The table gives effective electron mass and band gap for 7 crystals that contain indium, calculated with LDA in SIESTA.

| crystal | structure | electron mass (mₑ) | band gap (eV) |
|---|---|---|---|
| Sc3InN4 | Cmmm | 0.25 | 0.6 |
| Ga3InSe3S | P3m1 | 0.10 | 0.6 |
| InTlI2 | P4/mmm | 0.26 | 0.7 |
| KInTe2 | I4/mcm | 0.24 | 0.8 |
| Sc2Ga2InN5 | Imm2 | 0.34 | 1.4 |
| Sc2AlInN4 | P3m1 | 0.27 | 2.0 |
| InF3 | ReO3 type | 0.39 | 3.6 |

The tendency is for the band gap to be larger in crystals whose effective electron mass is larger. Sc3InN4 goes against this. Its effective electron mass is larger than that of KInTe2 (0.25 mₑ against 0.24 mₑ), yet its band gap is smaller (0.6 eV against 0.8 eV). Whether every one of these crystals can actually be made is not something these calculations reveal. Some are known only on paper.